Using SevenNet with SevenNet-0, we computed the defect formation energy and outward shift of the neighbours for a set of 10 point defects in crystals that contain silicon, listed in the table that follows.

| crystal | crystal structure | defect | defect formation energy (eV) | mean outward shift of neighbours (Å) |
|---|---|---|---|---|
| LuScSi2O7 | C2 | O vacancy (site 3 of 4), cell of 32 atoms | 5.746 | -0.360 |
| Si7Ge | R3m | Si vacancy (site 1 of 7), cell of 31 atoms | 1.396 | -0.188 |
| SrSi2 | R-3m | Sr vacancy, cell of 35 atoms | 0.877 | 0.004 |
| Si3Ge3N8 | R3 | Ge vacancy, cell of 27 atoms | 8.069 | 0.004 |
| W2MoSi5Ge | Cm | Ge-on-Si antisite (next to 3 Mo, 5 Si and 2 W), cell of 27 atoms | 0.607 | 0.018 |
| NiPtSi2 | Pmc2_1 | Si-on-Ni antisite, cell of 32 atoms | 1.940 | 0.065 |
| Si9Sn | R3m | Sn-on-Si antisite (site 6 of 9), cell of 30 atoms | -0.236 | 0.179 |
| Si4SnC5 | P3m1 | Sn-on-Si antisite (site 4 of 4), cell of 30 atoms | 2.461 | 0.182 |
| Si2GeSnO8 | Pm | Si vacancy (site 2 of 2), cell of 47 atoms | 13.704 | 0.189 |
| Y3SiF5 | P-62m | Y vacancy, cell of 26 atoms | 2.489 | 0.886 |

Across this set, knowing the defect formation energy of a crystal says little about its outward shift of the neighbours. A nearly equal defect formation energy, 2.461 eV for the Sn-on-Si antisite in Si4SnC5 and 2.489 eV for the Y vacancy in Y3SiF5, does not mean a similar outward shift of the neighbours: here it is 0.182 Å against 0.886 Å.

The energies below are for neutral defects, taking the pure elements as the source and sink of atoms.